## Table of maximum atomic spin moment and volume per atom: crystals of four elements

The maximum atomic spin moment and volume per atom below were calculated for 8 crystals of four elements with PBE+U, using VASP 6.6.1. Unlike the other columns, mean atomic mass is taken from the formula rather than calculated.

| crystal | structure | max. spin moment of an atom (μB) | volume per atom (Å³) | mean atomic mass (u) |
|---|---|---|---|---|
| V3Mn4HgO12 | R-3 | 4.53 | 10.86 | 38 |
| FeCoSb2O8 | Imm2 | 4.29 | 11.30 | 41 |
| SrMn2Co2O8 | R-3 | 2.65 | 12.22 | 34 |
| Sr2MnRuO6 | I4/m | 3.85 | 12.44 | 43 |
| Y2MnSbO7 | Imma | 3.91 | 12.51 | 42 |
| SrCo2Si2O8 | C2 | 3.07 | 14.72 | 30 |
| SrNiCO4 | Ccc2 | 1.76 | 15.06 | 32 |
| Sr2CrBiO5 | Ima2 | 2.99 | 17.54 | 57 |

The largest maximum atomic spin moment belongs to V3Mn4HgO12 (4.53 μB), the smallest to SrNiCO4 (1.76 μB). A larger volume per atom tends to go with a smaller maximum atomic spin moment.

Y2MnSbO7 and SrMn2Co2O8 break the pattern. The volume per atom of Y2MnSbO7 is larger (12.51 Å³ against 12.22 Å³), but its maximum atomic spin moment is larger (3.91 μB against 2.65 μB). Mean maximum atomic spin moment: 2.86 μB for the 5 crystals that contain strontium, 4.24 μB for the rest.